We list below the minimum optical phonon frequency and density of states near the Fermi level of 16 crystals of two elements. None of these numbers is measured: all come from optB86b-vdW calculations run in VASP.

| crystal | min. optical phonon at Γ (cm⁻¹) | DOS within 0.2 eV of the Fermi level (states/eV per atom) |
|---|---|---|
| LuIn3 (Cu3Au type) | 87.0 | 0.4 |
| PtTe2 (CdI2 type) | 102.5 | 0.4 |
| ThSn3 (Cu3Au type) | 76.8 | 0.8 |
| Mg2Sn (antifluorite) | 188.6 | 0.1 |
| TiSi (Cmmm) | 132.2 | 0.6 |
| LuPt3 (Cu3Au type) | 118.5 | 0.7 |
| ReGe2 (I4/mmm) | 143.1 | 0.6 |
| Co2P (antifluorite) | 304.4 | 0.5 |
| CoSi2 (fluorite) | 329.1 | 0.3 |
| LiGa (Fd-3m) | 167.1 | 0.2 |
| TiAs (NiAs type) | 187.8 | 0.8 |
| LiPb (Fd-3m) | 78.4 | 0.4 |
| Pd2Si (antifluorite) | 186.4 | 0.6 |
| NbN (NiAs type) | 177.4 | 0.2 |
| RhRu3 (Cu3Au type) | 126.1 | 1.0 |
| TiAl (WC type) | 178.8 | 1.2 |

The minimum optical phonon frequency is highest for CoSi2, at 329.1 cm⁻¹, and lowest for ThSn3, at 76.8 cm⁻¹. If we sort the crystals by density of states near the Fermi level, their minimum optical phonon frequency follows no clear pattern. The mean minimum optical phonon frequency is 215.9 cm⁻¹ for the 3 crystals that contain silicon and 149.0 cm⁻¹ for all the others.